# Table of mean nearest-neighbour distance and formation energy for crystals that contain scandium

Here we look at 15 crystals that contain scandium. The table shows their mean nearest-neighbour distance and formation energy. We calculated these values with optPBE-vdW, using VASP 6.6.1.

```
crystal              mean nearest-neighbour distance (Å)  formation energy (eV/atom)
Sr2ScBiO6 (R-3)                                    2.198                      -2.674
ScIn2Cu3O6 (C2/m)                                  1.942                      -1.711
Sc3AgAs2Te2 (P-4m2)                                2.713                      -0.805
Sc2TeSe2 (R3m)                                     2.763                      -1.541
ScGe2BiS5 (R3m)                                    2.589                      -0.833
ScInGe2Te5 (P3m1)                                  2.947                      -0.438
ScGe2BiTe5 (P3m1)                                  2.983                      -0.438
LaScAu2O4 (C2/m)                                   2.095                      -2.362
ScZr3S4 (Pm-3m)                                    2.626                      -1.627
ScGe2BiSe5 (R3m)                                   2.721                      -0.676
Y3ScS4 (Pm-3m)                                     2.743                      -2.128
ScGe2BiTe5 (R3m)                                   2.927                      -0.437
Ca2ScBiO6 (R-3)                                    2.161                      -2.658
ScGe2SbTe5 (P3m1)                                  2.963                      -0.415
ScMn3S4 (R-3m)                                     2.588                      -1.017
```

The mean nearest-neighbour distance and the formation energy tend to move together. Where the mean nearest-neighbour distance is larger, the formation energy is usually higher too. A few crystals may not follow this. Not every crystal follows this trend. Compare Y3ScS4 with ScGe2BiS5. Y3ScS4 has the larger mean nearest-neighbour distance of the two, 2.743 Å against 2.589 Å. Yet its formation energy is lower, -2.128 eV/atom against -0.833 eV/atom. In ScGe2BiS5 -0.833 eV/atom, ScGe2BiSe5 -0.676 eV/atom, ScGe2BiTe5 (R3m) -0.437 eV/atom, the other elements stay the same. Only one element moves down a group. The formation energy goes up at every step of this series.

A calculation does not prove that a crystal can be made. Some of these crystals exist only on paper.